The minimum optical phonon frequency, maximum zone-centre phonon frequency without LO shift, lattice parameter c and mean nearest-neighbour distance of crystals of space group P4/mmm that contain sulfur

What follows is a table of 6 crystals of space group P4/mmm that contain sulfur with their minimum optical phonon frequency, maximum zone-centre phonon frequency without LO shift, lattice parameter c and mean nearest-neighbour distance, each value calculated with MACE-MPA-0+D3(BJ) in MACE.

| crystal | min. optical phonon at Γ (cm⁻¹) | max. phonon at Γ, no LO shift (cm⁻¹) | c (Å) | mean nearest-neighbour distance (Å) |
|---|---|---|---|---|
| NaTaSO2 | -93 | 496.75 | 4.965 | 2.239 |
| BaTiSO2 | -339 | 359.42 | 4.783 | 2.283 |
| TiPbSO2 | -270 | 358.82 | 4.906 | 2.229 |
| Yb2SO | -68 | 321.15 | 5.144 | 2.572 |
| BaSrSO | -162 | 227.50 | 6.013 | 2.864 |
| Ba2SeS | 58 | 148.58 | 6.512 | 3.251 |

The lattice parameter c and the minimum optical phonon frequency broadly go together here, so that a larger lattice parameter c usually comes with a higher minimum optical phonon frequency. Not every pair fits, though. BaSrSO has a lattice parameter c of 6.013 Å and NaTaSO2 one of 4.965 Å, so BaSrSO is the one with the larger lattice parameter c, and still its minimum optical phonon frequency of -162 cm⁻¹ is lower than the -93 cm⁻¹ of NaTaSO2. The mean lattice parameter c is 5.769 Å for the 3 crystals that contain barium and 5.005 Å for all the others. With a lattice parameter c of 4.965 Å, NaTaSO2 is almost level with TiPbSO2 at 4.906 Å, but the minimum optical phonon frequency is -93 cm⁻¹ for NaTaSO2 and -270 cm⁻¹ for TiPbSO2.

Negative values in the phonon table are imaginary frequencies rather than real ones. Wherever they turn up, the structure cannot be stable in this form. Whether all of these crystals can be made is not something these calculations can tell, and some of them exist only on paper so far.